# Table of mean nearest-neighbour distance and minimum optical phonon frequency for crystals that contain silicon

For 8 crystals that contain silicon I computed mean nearest-neighbour distance and minimum optical phonon frequency at the revPBE level in SIESTA. The table gives the values.

```
crystal    structure  mean nearest-neighbour distance (Å)  min. optical phonon at Γ (cm⁻¹)
WSi2          I4/mmm                                 2.62                            256.0
FeSi           P2_13                                 2.29                            230.1
SiGeO4          Cmmm                                 1.84                            156.3
SnSiO4          Cmmm                                 1.87                            118.9
Y2AlSi2Sn       C2/m                                 2.81                             95.7
LuNiPtSi2       I4mm                                 2.48                             86.2
Ca3SiO         Pm-3m                                 2.58                             52.0
NiPtSi      P6_3/mmc                                 2.46                            -76.8
```

Of all the crystals, Y2AlSi2Sn has the largest mean nearest-neighbour distance, at 2.81 Å, and SiGeO4 has the smallest, at 1.84 Å. No clear connection between the mean nearest-neighbour distance and the minimum optical phonon frequency shows up in these results. With mean nearest-neighbour distances of 2.48 Å and 2.46 Å, LuNiPtSi2 and NiPtSi are nearly alike in this respect, but not in minimum optical phonon frequency, which is 86.2 cm⁻¹ and -76.8 cm⁻¹. Where the phonon table shows a negative frequency, the mode is in fact imaginary. This tells me the structure cannot remain stable in this form.